Each row gives the mean nearest-neighbour distance and maximum zone-centre phonon frequency without LO shift of one of 14 crystals of two elements, as calculated with PET-OMat-S+D3(BJ) in UPET.

| crystal | mean nearest-neighbour distance (Å) | max. phonon at Γ, no LO shift (cm⁻¹) |
|---|---|---|
| RbBr (rock salt) | 3.445 | 87 |
| BaBr2 (Pnma) | 3.278 | 133 |
| BaCl2 (Pnma) | 3.121 | 204 |
| Mg3As2 (Pn-3m) | 2.653 | 360 |
| MgCl2 (CdI2 type) | 2.503 | 348 |
| PI3 (P6_3) | 2.493 | 294 |
| ZnSe (zinc blende) | 2.451 | 209 |
| YN (rock salt) | 2.433 | 189 |
| MoS2 (R3m) | 2.397 | 452 |
| SiSe2 (Ibam) | 2.297 | 489 |
| In2O3 (Cmc2_1) | 2.119 | 609 |
| Ga2O3 (R3m) | 1.960 | 682 |
| GeO2 (rutile) | 1.893 | 804 |
| Al2O3 (R3m) | 1.871 | 857 |

Where the maximum zone-centre phonon frequency without LO shift is higher, the mean nearest-neighbour distance is mostly smaller. Mg3As2 goes against this: its maximum zone-centre phonon frequency without LO shift is higher than that of YN (360 cm⁻¹ against 189 cm⁻¹), yet its mean nearest-neighbour distance is larger (2.653 Å against 2.433 Å).